Densities of states near the Fermi level of crystals that contain platinum: calculated values

For 7 crystals that contain platinum, the densities of states near the Fermi level were computed with PBE in GPAW, and the results appear in the table. The calculations started from structures that had already been relaxed with PBEsol. The column of mean atomic masses derived from the formulas, not from the calculations.

\begin{tabular}{lrr}
\hline
crystal & mean atomic mass (u) & DOS within 0.2 eV of the Fermi level (states/eV per atom) \\
\hline
Pt4Si3Ge (Pm) & 117.15 & 0.230 \\
PdPt3Si4 (Pm) & 100.50 & 0.232 \\
NiPtSi2 (Pmn2\_1) & 77.49 & 0.279 \\
Co2NiPtSi4 (Pm) & 60.50 & 0.289 \\
PtGe (P2\_13) & 133.86 & 0.309 \\
Hg3Pt3Sn2 (Pm) & 178.05 & 0.337 \\
Al2CoPt (Pmc2\_1) & 76.99 & 0.576 \\
\hline
\end{tabular}

In this table, the mean atomic mass and the density of states near the Fermi level showed no clear relation to each other. Among these crystals, Al2CoPt had the highest density of states near the Fermi level, at 0.576 states/eV per atom, and Pt4Si3Ge the lowest, at 0.230 states/eV per atom.